### Shear modulus and heat capacity at 300 K for a set of crystals that contain antimony

We report the shear modulus and heat capacity at 300 K of 7 crystals that contain antimony. The values were obtained from PET-OMAD-S calculations in UPET 0.3.1.

| crystal | structure | shear modulus (GPa) | isobaric heat capacity at 300 K (J/(K·mol of atoms)) |
|---|---|---|---|
| Al4SbAs3 | I-42m | 34.8 | 22.36 |
| Al4Sb3As | P-43m | 30.6 | 22.68 |
| Al3GaSb4 | Pm | 26.5 | 23.11 |
| Ga4SbAs2P | P-42m | 37.4 | 23.23 |
| AlIn2Sb2As | I-4m2 | 24.3 | 23.72 |
| BaMg2Sb2 | P-3m1 | 23.8 | 24.26 |
| La4SbP3 | Pm-3m | 17.3 | 24.66 |

A higher shear modulus generally goes with a lower heat capacity at 300 K, although not in every case. A departure from this pattern appears for Ga4SbAs2P and Al4Sb3As. The shear modulus is higher for Ga4SbAs2P (37.4 GPa) than for Al4Sb3As (30.6 GPa), yet the heat capacity at 300 K is higher for Ga4SbAs2P (23.23 J/(K·mol of atoms)) than for Al4Sb3As (22.68 J/(K·mol of atoms)). The 4 crystals that contain aluminium have a mean heat capacity at 300 K of 22.97 J/(K·mol of atoms), compared with 24.05 J/(K·mol of atoms) for the others. La4SbP3 shows the highest heat capacity at 300 K, 24.66 J/(K·mol of atoms). At the other end, Al4SbAs3 has the lowest heat capacity at 300 K, 22.36 J/(K·mol of atoms).